Debye temperature, formation energy and Young's modulus for crystals of space group Pmmm that contain oxygen

Here are Debye temperature, formation energy and Young's modulus for 13 crystals of space group Pmmm that contain oxygen. The calculations used MACE-MPA-0 and were carried out in MACE 0.3.16.

| crystal | elastic Debye temperature (K) | formation energy (eV/atom) | Young's modulus (GPa) |
|---|---|---|---|
| HfSi2GeO8 | 729.0 | -2.595 | 344 |
| ZrGeO4 | 600.7 | -2.522 | 235 |
| Zr2TiNbO8 | 587.7 | -3.152 | 221 |
| GeSnO4 | 585.0 | -1.728 | 251 |
| Hf4Ti2SiGeO16 | 569.4 | -3.142 | 272 |
| HfSiSn2O8 | 549.8 | -2.385 | 248 |
| HfGeSn2O8 | 521.4 | -2.227 | 237 |
| ZrNb3O8 | 501.0 | -2.779 | 180 |
| TiTaNb2O8 | 499.6 | -2.788 | 197 |
| TaNb3O8 | 478.0 | -2.641 | 195 |
| BaSrHfNbO6 | 461.9 | -3.194 | 202 |
| BaSrZrRuO6 | 460.9 | -2.630 | 177 |
| Na3InO2 | 338.8 | -1.044 | 59 |

The Debye temperature ranges from 338.8 K for Na3InO2 to 729.0 K for HfSi2GeO8. Where the Debye temperature is higher, the Young's modulus is usually higher too. Compare ZrGeO4 with Hf4Ti2SiGeO16. The Debye temperature of ZrGeO4, 600.7 K, is higher than the 569.4 K of Hf4Ti2SiGeO16. The Young's modulus of ZrGeO4, 235 GPa, is lower than the 272 GPa of Hf4Ti2SiGeO16. This goes against the tendency. The mean Debye temperature is 601.1 K for the 5 crystals that contain germanium. For the remaining crystals it is 484.7 K.